# Elastic constant C12, elastic constant C44 and Young's modulus of crystals that contain gold

This entry recorded the elastic constant C12, elastic constant C44 and Young's modulus of 15 crystals that contain gold. All values were calculated at the SevenNet-l3i5 level with SevenNet.

```
crystal      structure  C12 (GPa)  C44 (GPa)  Young's modulus (GPa)
AuPt7            Fm-3m     207.63      70.90                    141
Ta6AuPd           Pm-3     149.51      20.82                    105
InCoAu        P6_3/mmc     138.23       1.78                     34
Ga2Cu9Au          P3m1     123.15      27.80                     81
MnAu3       Cu3Au type     116.94      24.89                     63
Ni3AuSn2        P6/mmm     112.84      32.53                    100
YCu4Au           F-43m     100.83      42.58                    104
Mg2Zn2AgAu       P-6m2      94.49       5.79                     29
CuAu2Ge3         P-3m1      82.04      11.85                     24
InAu2Pd           P3m1      79.93      32.50                     49
InAg2AuPd          R3m      77.50      26.76                     50
LaAuPb          P6_3mc      72.67      25.94                     47
AgAuSn2           P3m1      60.13      17.18                     35
InAuTeSe          P3m1      39.24       2.92                     19
Ca3AuN           Pm-3m      29.87      24.18                     72
```

Crystals with a higher Young's modulus tended to have a higher elastic constant C44 as well. Compared with InAu2Pd, Ta6AuPd had a higher Young's modulus, 105 GPa against 49 GPa, but a lower elastic constant C44, 20.82 GPa against 32.50 GPa, contrary to the tendency. No crystal in the table exceeded AuPt7 in Young's modulus, which came to 141 GPa, and none fell below InAuTeSe, at 19 GPa.